## Computed band gap and mean nearest-neighbour distance of crystals of space group P4_2nm

The table lists the band gap and mean nearest-neighbour distance of 7 crystals of space group P4_2nm, all calculated with PBE in VASP.

```
crystal   band gap (eV)  mean nearest-neighbour distance (Å)
CrO2              0.000                                 1.88
MgTaNbO6          2.460                                 2.00
VO2               0.000                                 1.83
MnO2              0.440                                 1.87
TiTaGaO6          1.786                                 1.98
ScTiTaO6          2.290                                 1.99
TiTaAlO6          1.969                                 1.94
```

On the whole, the mean nearest-neighbour distance is larger where the band gap is larger. The tendency fails for MnO2 relative to CrO2: the band gap is larger for MnO2 (0.440 eV, as against 0.000 eV), whereas the mean nearest-neighbour distance is smaller (1.87 Å, as against 1.88 Å).